### Crystals of space group Cmcm: formation energy and volume per atom

Each row is one of 11 crystals of space group Cmcm. The columns give the formation energy and volume per atom. These are calculated values (r2SCAN, the unnamed code).

<table>
<tr><th>crystal</th><th>formation energy (eV/atom)</th><th>volume per atom (Å³)</th></tr>
<tr><td>Ti3Co2Si3</td><td>−0.7466</td><td>13.42</td></tr>
<tr><td>HfSi2</td><td>−0.5623</td><td>16.19</td></tr>
<tr><td>BaSi</td><td>−0.5320</td><td>31.62</td></tr>
<tr><td>ThAl4Co</td><td>−0.4836</td><td>17.87</td></tr>
<tr><td>KAuS</td><td>−0.8917</td><td>27.58</td></tr>
<tr><td>TiAlAg2</td><td>−0.0472</td><td>16.59</td></tr>
<tr><td>MgZn3Ag2</td><td>−0.0053</td><td>16.11</td></tr>
<tr><td>MgZr2O5</td><td>−3.4995</td><td>13.48</td></tr>
<tr><td>Ni3Se2S</td><td>−0.1984</td><td>16.95</td></tr>
<tr><td>Th3Tl5</td><td>−0.2586</td><td>28.49</td></tr>
<tr><td>ThCoSn4</td><td>−0.2039</td><td>23.40</td></tr>
</table>

Of all crystals in the table, MgZn3Ag2 has the highest formation energy (−0.0053 eV/atom). MgZr2O5 has the lowest formation energy (−3.4995 eV/atom). Knowing the volume per atom of a crystal in this table does not help you guess its formation energy.